**Results for crystals of space group Fm-3m: density, volume per atom and formation energy**

The following table holds density, volume per atom and formation energy of 9 crystals of space group Fm-3m, as computed with PET-OMAD-S in UPET 0.3.1. Mean atomic mass needs no calculation. The formula fixes it.

```
crystal   density (g/cm³)  volume per atom (Å³)  formation energy (eV/atom)  mean atomic mass (u)
K2SnCl6               2.8                 27.36                     -1.5089                 45.51
Na3Bi                 4.2                 27.50                     -0.3763                 69.49
Rb2SeBr6              4.2                 31.88                     -1.0720                 81.04
K2CuBiI6              4.7                 39.10                     -0.8627                111.21
Ag2SnBr6              5.3                 28.51                     -0.3084                 90.43
WPb3S6                6.6                 25.17                     -0.0823                 99.78
Nb3V                  8.3                 16.45                      0.0468                 82.42
Cu3Au                12.5                 12.87                     -0.0023                 96.90
Pt7Sb                19.7                 15.63                     -0.1013                185.92
```

- The formation energy spans from -1.5089 eV/atom for K2SnCl6 to 0.0468 eV/atom for Nb3V.
- The table shows the density mostly following the formation energy: higher formation energy, higher density.
- Compare Nb3V with Pt7Sb: the formation energy of Nb3V is higher (0.0468 eV/atom against -0.1013 eV/atom), and still its density is lower, at 8.3 g/cm³ against 19.7 g/cm³.